For 17 crystals of space group C2 we have calculated the Debye temperature, density and formation energy with r2SCAN, using the unnamed code, and the results are collected in the following table. The mean atomic mass in the table is not a result of the calculations. It follows directly from the formula.

| crystal | elastic Debye temperature (K) | density (g/cm³) | formation energy (eV/atom) | mean atomic mass (u) |
|---|---|---|---|---|
| Zn2Ge2SbP3 | 376 | 4.671 | −0.188 | 61 |
| In2Cu2Se3S | 245 | 5.484 | −0.582 | 78 |
| ScAlSi2O7 | 739 | 3.475 | −3.269 | 22 |
| Ge2CO6 | 483 | 4.213 | −1.488 | 28 |
| Mg2ZnCd2HgTe6 | 174 | 5.376 | −0.661 | 109 |
| In2Cu2SeS3 | 273 | 5.019 | −0.632 | 66 |
| In2Cu2Te3S | 220 | 5.762 | −0.418 | 96 |
| ScGaSi2O7 | 668 | 3.944 | −2.987 | 26 |
| In2Au2SeS3 | 154 | 6.494 | −0.455 | 100 |
| ScInSi2O7 | 610 | 4.209 | −2.976 | 30 |
| Ge2SnO6 | 256 | 4.515 | −1.665 | 40 |
| Li2In4Bi2Se3S | 182 | 5.466 | −0.666 | 97 |
| Si3Ge3N8 | 814 | 4.733 | −0.642 | 30 |
| Li2In2SeS3 | 251 | 3.674 | −1.125 | 52 |
| Hf6Ta2Si2GeC | 390 | 12.772 | −0.518 | 131 |
| Zn3SiGe2P6 | 463 | 3.937 | −0.292 | 46 |
| Li2In4Bi2SeS3 | 190 | 5.271 | −0.676 | 89 |

Crystals with a higher mean atomic mass tend to have a lower Debye temperature, though the rule is not without exceptions. The tendency does not hold for Hf6Ta2Si2GeC and In2Cu2Se3S. Here the crystal with the higher mean atomic mass, Hf6Ta2Si2GeC (131 u against 78 u), has the higher Debye temperature: 390 K against 245 K.

Of all the crystals in the table, Si3Ge3N8 has the highest Debye temperature, 814 K, and In2Au2SeS3 the lowest, 154 K. Along the series ScAlSi2O7 739 K, ScGaSi2O7 668 K, ScInSi2O7 610 K, in which a single element moves down its group, the Debye temperature goes down with every step.